Runs with PBEsol+rVV10 in Quantum ESPRESSO 7.5 give the densities of 15 crystals of two elements shown below. Mean atomic masses come from the chemical formulas, not from the calculations.

| crystal | mean atomic mass (u) | density (g/cm³) |
|---|---|---|
| PdPt (R-3m) | 151 | 17.44 |
| TaRu (P4/mmm) | 141 | 15.38 |
| WMo (Cmmm) | 140 | 15.18 |
| NiPt (P4/mmm) | 127 | 16.84 |
| PbO (P4/nmm) | 112 | 10.31 |
| CuPd (R-3m) | 85 | 11.03 |
| TiMo (Cmmm) | 72 | 7.91 |
| SnO (P4/nmm) | 67 | 7.00 |
| MnNi3 (Cu3Au type) | 58 | 9.20 |
| MoS2 (R3m) | 53 | 5.44 |
| TiNi (CsCl type) | 53 | 6.91 |
| FeO (rock salt) | 36 | 6.37 |
| MgS (zinc blende) | 28 | 2.12 |
| MgS (rock salt) | 28 | 2.75 |
| BN (zinc blende) | 12 | 3.53 |

Of all entries, PdPt has the highest density, 17.44 g/cm³, and MgS (zinc blende) the lowest, 2.12 g/cm³. Sorting by mean atomic mass roughly sorts by density too: the higher the mean atomic mass, the higher the density, on the whole. Compare MgS (zinc blende) with BN: the mean atomic mass of MgS (zinc blende) is higher at 28 u (against 12 u), but its density of 2.12 g/cm³ is lower than the 3.53 g/cm³ of BN. MgS (zinc blende) is less dense than BN even with heavier atoms, because its atoms take up more room (22.1 Å³ against 5.8 Å³). Density divides mean atomic mass by volume per atom, and here the volume term wins. Splitting the table gives a mean density of 3.44 g/cm³ for the 3 crystals that contain sulfur and 10.59 g/cm³ for the rest.